## Band gap, electron affinity and ionisation energy across films with (10-10) faces that contain nitrogen

The table below lists the band gap, electron affinity and ionisation energy of 8 films with (10-10) faces that contain nitrogen, all calculated with LDA in GPAW. Before these calculations, the structures had been relaxed with a different method, PBEsol.

| crystal | crystal structure | film | band gap (eV) | electron affinity (eV) | ionisation energy (eV) |
|---|---|---|---|---|---|
| Al5GaN6(10-10) | – | 9 Å, Al at the surface | 2.86 | 3.3 | 6.14 |
| Ca2HN(10-10) | P-3m1 | 9.0 Å | 1.25 | 1.5 | 2.75 |
| Al3GaIn2N6(10-10) | – | 9 Å, In at the surface | 1.19 | 4.3 | 5.51 |
| InN(10-10) | – | 12 Å, In at the surface | 0.28 | 5.3 | 5.53 |
| GaIn3N4(10-10) | – | 12 Å, Ga at the surface | 0.41 | 5.4 | 5.84 |
| AlIn3N4(10-10) | – | 12 Å, Al at the surface | 0.50 | 5.0 | 5.53 |
| GaN(10-10) | wurtzite | 11.0 Å | 1.73 | 4.3 | 6.06 |
| Al4As3N(10-10) | – | 14 Å, N at the surface | 0.82 | 4.2 | 5.00 |

The electron affinity ranges from 1.5 eV for Ca2HN(10-10) up to 5.4 eV for GaIn3N4(10-10). There is a general tendency for the electron affinity to be smaller when the band gap is larger, but it is a tendency, not a strict rule. For GaN(10-10) and Al4As3N(10-10), the band gap is 1.73 eV and 0.82 eV, and the electron affinity is 4.3 eV and 4.2 eV. Here the crystal with the larger band gap has the larger electron affinity, against the tendency. Splitting the table helps here: 4 crystals contain indium, with a mean electron affinity of 5.0 eV, while the others average 3.3 eV.